Crystals that contain copper: maximum zone-centre phonon frequency without LO shift, transverse speed of sound and Poisson's ratio

The data set contains 9 crystals that contain copper. For each, the maximum zone-centre phonon frequency without LO shift, transverse speed of sound and Poisson's ratio were calculated with MACE-MPA-0, using MACE 0.3.16.

| crystal | structure | max. phonon at Γ, no LO shift (cm⁻¹) | transverse speed of sound (km/s) | Poisson's ratio |
|---|---|---|---|---|
| Cu4GeP10 | R3m | 395.2 | 2.8 | 0.26 |
| TiAl2Cu | P4/mmm | 339.4 | 4.1 | 0.25 |
| NiCu3Ru2 | P-3m1 | 233.7 | 2.7 | 0.33 |
| CuPSe | Pnma | 372.8 | 1.9 | 0.35 |
| CuAg2Sn | Pm | 151.9 | 1.4 | 0.38 |
| Cu5Pt | Cmmm | 220.2 | 2.2 | 0.34 |
| Al2CoCu | P2/m | 345.4 | 3.2 | 0.31 |
| CoNiCu | P3m1 | 244.9 | 3.0 | 0.30 |
| CdCu2SiTe3Se | Cm | 335.3 | 1.9 | 0.32 |

Of the crystals listed, CuAg2Sn has the highest Poisson's ratio (0.38) and TiAl2Cu the lowest (0.25). In general, a higher transverse speed of sound is accompanied by a lower Poisson's ratio, with some exceptions. One case that departs from this is Al2CoCu, whose transverse speed of sound of 3.2 km/s exceeds the 2.8 km/s of Cu4GeP10, while its Poisson's ratio of 0.31 is higher than the 0.26 of Cu4GeP10.